**A table of volumes per atom for crystals of three elements**

This table lists the volumes per atom of 7 crystals of three elements. The values were calculated with SCAN in GPAW. The mean atomic mass column was not calculated. It comes from the formula of each crystal.

| crystal | structure | mean atomic mass (u) | volume per atom (Å³) |
|---|---|---|---|
| Rb3AuO | Pm-3m | 93.87 | 33.2 |
| LiInGe | half-Heusler | 64.80 | 20.8 |
| MgZnSe2 | R-3m | 61.91 | 19.6 |
| CaMgSe2 | P4/mmm | 55.58 | 23.5 |
| K3TeF | Pm-3m | 52.78 | 28.6 |
| Li2GaPd | F-43m | 47.51 | 13.6 |
| B4AsN3 | P3m1 | 20.02 | 7.5 |

Of all crystals in the table, Rb3AuO has the largest volume per atom, at 33.2 Å³. B4AsN3 has the smallest volume per atom, at 7.5 Å³. In most cases, a higher mean atomic mass goes with a larger volume per atom. One exception can be seen when LiInGe is compared with K3TeF. LiInGe has the higher mean atomic mass, 64.80 u against 52.78 u. But its volume per atom is smaller, 20.8 Å³ against 28.6 Å³.